## Computed values for films with (100) faces: ionisation energy, electron affinity and minimum direct gap

The following table contains the ionisation energy, electron affinity and minimum direct gap of 8 films with (100) faces. None of the values are measured. They were obtained from calculations with optB88-vdW in SIESTA 5.4.2. Structural relaxation was done separately, with PBE, before the properties were calculated.

<table>
<tr><th>crystal</th><th>crystal structure</th><th>film</th><th>ionisation energy (eV)</th><th>electron affinity (eV)</th><th>minimum direct gap (eV)</th></tr>
<tr><td>Si2CN4(100)</td><td>Aea2</td><td>5.5 Å</td><td>6.6</td><td>3.0</td><td>3.571</td></tr>
<tr><td>In2SbAs(100)</td><td>P-4m2</td><td>6.8 Å</td><td>4.7</td><td>4.4</td><td>0.523</td></tr>
<tr><td>HfO2(100)</td><td>P4_2/nmc</td><td>9.0 Å</td><td>5.2</td><td>2.1</td><td>3.301</td></tr>
<tr><td>BaLaGaO4(100)</td><td>I4mm</td><td>4.0 Å</td><td>4.3</td><td>1.6</td><td>2.701</td></tr>
<tr><td>HfGeO4(100)</td><td>Cmmm</td><td>13.1 Å</td><td>8.0</td><td>7.2</td><td>0.860</td></tr>
<tr><td>SiGeO4(100)</td><td>Cmmm</td><td>12.3 Å</td><td>8.2</td><td>5.9</td><td>2.303</td></tr>
<tr><td>SrCaH4(100)</td><td>Pmn2_1</td><td>5.6 Å</td><td>4.5</td><td>0.9</td><td>3.592</td></tr>
<tr><td>Cd5TeSe4(100)</td><td>I-4m2</td><td>6.7 Å</td><td>5.5</td><td>4.2</td><td>1.323</td></tr>
</table>

The ionisation energy and the electron affinity tend to rise together: most crystals with a higher ionisation energy also have a larger electron affinity. A case that does not fit is that of Si2CN4(100) and In2SbAs(100). The ionisation energy is 6.6 eV for Si2CN4(100) and 4.7 eV for In2SbAs(100), and the electron affinity is 3.0 eV and 4.4 eV, so the crystal with the higher ionisation energy here has the smaller electron affinity. The values of ionisation energy span the interval between BaLaGaO4(100), at 4.3 eV, and SiGeO4(100), at 8.2 eV.